**Volume per atom and density of crystals of space group I-4m2 that contain oxygen: calculated values**

The table lists the volume per atom and density of 13 crystals of space group I-4m2 that contain oxygen, as calculated at the vdW-DF-C09 level with SIESTA. Unlike the other quantities, the mean atomic mass follows from the composition alone and was not obtained from the calculations.

| crystal | volume per atom (Å³) | mean atomic mass (u) | density (g/cm³) |
|---|---|---|---|
| InSi2PO8 | 9.9 | 27.50 | 4.610 |
| VWO4 | 10.2 | 49.80 | 8.095 |
| VInSi2O8 | 10.2 | 29.16 | 4.729 |
| NbInSi2O8 | 10.7 | 32.66 | 5.049 |
| TiWO4 | 10.8 | 49.28 | 7.573 |
| InSi2SbO8 | 11.1 | 35.06 | 5.259 |
| NbWO4 | 11.1 | 56.79 | 8.479 |
| TaWO4 | 11.1 | 71.46 | 10.655 |
| NbCrO4 | 11.8 | 34.82 | 4.887 |
| NbMnO4 | 11.9 | 35.31 | 4.919 |
| MgZn2O3 | 12.0 | 33.84 | 4.698 |
| NbFeO4 | 12.3 | 35.46 | 4.795 |
| ZrGeO4 | 12.8 | 37.98 | 4.943 |

Crystals with a higher density tend to have a higher mean atomic mass as well. A departure from this tendency is seen for NbInSi2O8 and NbFeO4. Although the density of NbInSi2O8 (5.049 g/cm³) is higher than that of NbFeO4 (4.795 g/cm³), its mean atomic mass is lower, at 32.66 u against 35.46 u.

For NbFeO4, the mean atomic mass is higher than for NbInSi2O8, yet the density is lower. This follows from the larger volume per atom of NbFeO4, with 12.3 Å³ against 10.7 Å³. Since density equals mean atomic mass divided by volume per atom, the heavier mass is more than compensated. Along the series VWO4 8.095 g/cm³, NbWO4 8.479 g/cm³, TaWO4 10.655 g/cm³, obtained by replacing one element with its heavier group homologues, a steady rise in the density is observed. Such calculations leave open whether all of these crystals can be produced, and some of them exist only on paper.